## Mean nearest-neighbour distance, elastic constant C13 and elastic constant C12, calculated for crystals that contain nickel

Below are 14 crystals that contain nickel with their mean nearest-neighbour distance, elastic constant C13 and elastic constant C12. All values were calculated with MEAM using LAMMPS.

\begin{tabular}{lrrr}
\hline
crystal & mean nearest-neighbour distance (Å) & C13 (GPa) & C12 (GPa) \\
\hline
FeCo2Ni (P3m1) & 2.4943 & 130.2 & 150.05 \\
MnFe5CoNi (P4/mmm) & 2.4727 & 157.2 & 56.40 \\
Ni3Pd4 (R-3m) & 2.5953 & 128.4 & 151.94 \\
Ni2Pd (P6\_3/mmc) & 2.4529 & 59.8 & 197.96 \\
Fe5Ni (R-3m) & 2.3592 & 119.1 & 118.35 \\
FeNi2 (I4/mmm) & 2.4741 & 109.3 & 78.79 \\
Ni2Pd (P-3m1) & 2.5460 & 118.2 & 142.20 \\
Fe4Ni (I4/mmm) & 2.4674 & 151.2 & 149.56 \\
CrNi3 (P-6m2) & 2.5009 & 100.5 & 146.93 \\
Mn2FeNi (P4/mmm) & 2.4789 & 138.7 & 175.00 \\
CrFe2CoNi8 (P4/mmm) & 2.5055 & 149.9 & 142.26 \\
Fe4Ni (R-3m) & 2.5385 & 116.8 & 139.35 \\
Fe7Ni2 (P-31m) & 2.5333 & 117.5 & 138.41 \\
MnFeCoNi5 (P4/mmm) & 2.4963 & 143.6 & 155.20 \\
\hline
\end{tabular}

Ni2Pd (P6_3/mmc) has the highest elastic constant C12 (197.96 GPa), while MnFe5CoNi has the lowest elastic constant C12 (56.40 GPa). The mean nearest-neighbour distance does not follow the elastic constant C12 in any clear way here. Of the entries, 3 contain palladium. Their mean elastic constant C12 is 164.03 GPa, compared with 131.85 GPa for the others.